We calculate the density and volume per atom of 10 crystals of space group P4/mmm with PBE, using VASP 6.6.1, and collect the results in the table below.

```
crystal,density (g/cm³),volume per atom (Å³)
Al3WB2,5.54,14.30
CsRu2,8.02,23.13
Na3Rh,3.18,22.42
Tb2PbF,7.70,29.34
Te,6.47,32.76
ErTl3Br,8.42,33.94
AlP5,2.62,19.19
TlAgS2,6.78,23.06
Pb4O,10.00,28.06
InSb2As3,5.82,27.73
```

For density, the values run between 2.62 g/cm³ for AlP5 and 10.00 g/cm³ for Pb4O. In most cases, a larger volume per atom goes together with a higher density. The tendency does not hold for Te and CsRu2. With 32.76 Å³ against 23.13 Å³, Te has the larger volume per atom, yet its density (6.47 g/cm³) is lower than that of CsRu2 (8.02 g/cm³). Mean atomic mass over volume per atom gives the density. In units of u and Å³, the factor 1.6605 turns this ratio into g/cm³. Pb4O and InSb2As3 have nearly the same volume per atom (28.06 Å³ and 27.73 Å³), but clearly different densities (10.00 g/cm³ and 5.82 g/cm³).